The table below lists the distance to the site's neighbours, maximum atomic spin moment, density of states near the Fermi level and change in volume per atom of 6 point defects in crystals that contain tin, calculated with r2SCAN in the unnamed code.

```
crystal     crystal structure                      defect  mean distance to neighbours (Å)  max. spin moment of an atom (μB)  DOS within 0.4 eV of the Fermi level (states/eV per atom)  change in volume (%)
Ni4CuAuSn2               R-3m                      25% Fe                           2.7854                              2.63                                                       0.61                 2.149
Au5Sn                     R32   V-doped, cell of 24 atoms                           2.9234                              2.80                                                       0.36                −0.391
Sn                    diamond                    12.5% Fe                           2.6504                              3.30                                                       0.43                −5.696
Cu3Sn                P6_3/mmc  Fe-doped, cell of 24 atoms                           2.6251                              3.21                                                       0.31                −2.731
MnCo2Sn               Heusler  Fe-doped, cell of 32 atoms                           2.6471                              3.51                                                       0.51                 1.217
Mn3SnC                  Pm-3m   P-doped, cell of 40 atoms                           2.2618                              3.55                                                       0.56                 4.121
```

As a rule, though with some exceptions, the crystals with the larger maximum atomic spin moments have the smaller distances to the site's neighbours. V-doped Au5Sn goes against this trend. Its maximum atomic spin moment is larger than that of Ni4CuAuSn2 with 25% Fe, 2.80 μB against 2.63 μB. Yet its distance to the site's neighbours is larger, 2.9234 Å against 2.7854 Å. Among these crystals, P-doped Mn3SnC has the largest maximum atomic spin moment, at 3.55 μB, and Ni4CuAuSn2 with 25% Fe the smallest, at 2.63 μB.